## Calculated mean nearest-neighbour distance and band gap of sheets that contain phosphorus

The table below lists the mean nearest-neighbour distance and band gap of 8 sheets that contain phosphorus, which I calculated with PBE in VASP.

| crystal | mean nearest-neighbour distance (Å) | band gap (eV) |
|---|---|---|
| SnPS3 | 2.221 | 1.60 |
| Cd2AsPO6 | 1.794 | 1.10 |
| WMo3P4Br4 | 2.504 | 0.27 |
| MoPBr | 2.518 | 0.23 |
| AsPTeSe2 | 2.508 | 0.00 |
| PbSbPCl | 2.718 | 0.00 |
| Cd2PCl | 2.566 | 0.00 |
| ZnCuPCl | 2.306 | 0.00 |

Crystals with a larger mean nearest-neighbour distance tend to have a smaller band gap, although the trend is not without exceptions. For MoPBr and ZnCuPCl, the trend is reversed: MoPBr has the larger mean nearest-neighbour distance of the two (2.518 Å and 2.306 Å), but the band gap of MoPBr (0.23 eV) is larger than that of ZnCuPCl (0.00 eV). Of the crystals in the table, 3 contain chlorine. Their mean band gap is 0.00 eV, while that of the others is 0.64 eV.